For 15 point defects in crystals that contain zinc, the change in volume per atom and distance to the site's neighbours were calculated with optB88-vdW using SIESTA 5.4.2, and the results are given in the following table.

| crystal | crystal structure | defect | change in volume (%) | mean distance to neighbours (Å) |
|---|---|---|---|---|
| MgZn2O3 | R3 | 16.7% Cl | 13.7 | 2.5088 |
| Li2ZnCl4 | spinel | Te-doped, cell of 28 atoms | 3.7 | 2.7793 |
| MgZn3S4 | P3m1 | 25% As | 3.4 | 2.5188 |
| MgZn2CdS4 | R3m | In-doped, cell of 32 atoms | 2.9 | 2.6597 |
| Mg2ZnHgO4 | Pmmm | 12.5% Sb, +1% biaxial strain in the (100) plane | 2.8 | 2.3989 |
| ZnCdO2 | P3m1 | La-doped, cell of 36 atoms | 2.3 | 2.2776 |
| ZnCdHgS3 | P3m1 | In-doped, +2% biaxial strain in the (0001) plane, cell of 24 atoms | 1.8 | 2.6402 |
| Li3Zn | Fm-3m | Sn-doped, cell of 32 atoms | 1.4 | 2.8282 |
| MgZnCdS3 | P3m1 | In-doped, cell of 36 atoms | 1.2 | 2.6339 |
| CdZnS2 | P3m1 | 25% Sb | 0.6 | 2.7384 |
| ZnO | rock salt | 25% N | 0.1 | 2.1504 |
| ZnTe | R3m | 12.5% Cl, +2% biaxial strain in the (111) plane | -0.4 | 2.6672 |
| Zn2Cd3Te5 | Imm2 | 10% Cl | -0.4 | 2.6847 |
| Mg7ZnO8 | P2/m | 7.14% Li | -0.6 | 2.1680 |
| ZnAg3 | P6_3/mmc | 25% Cu | -0.8 | 2.8614 |

The distance to the site's neighbours and the change in volume per atom did not appear to be related in any clear way for these crystals. The largest change in volume per atom in the table was that of MgZn2O3 with 16.7% Cl (13.7 %), and the smallest was that of ZnAg3 with 25% Cu (-0.8 %). The crystals MgZn2O3 with 16.7% Cl and MgZn3S4 with 25% As had nearly the same distance to the site's neighbours (2.5088 Å and 2.5188 Å) but clearly different values of change in volume per atom (13.7 % and 3.4 %).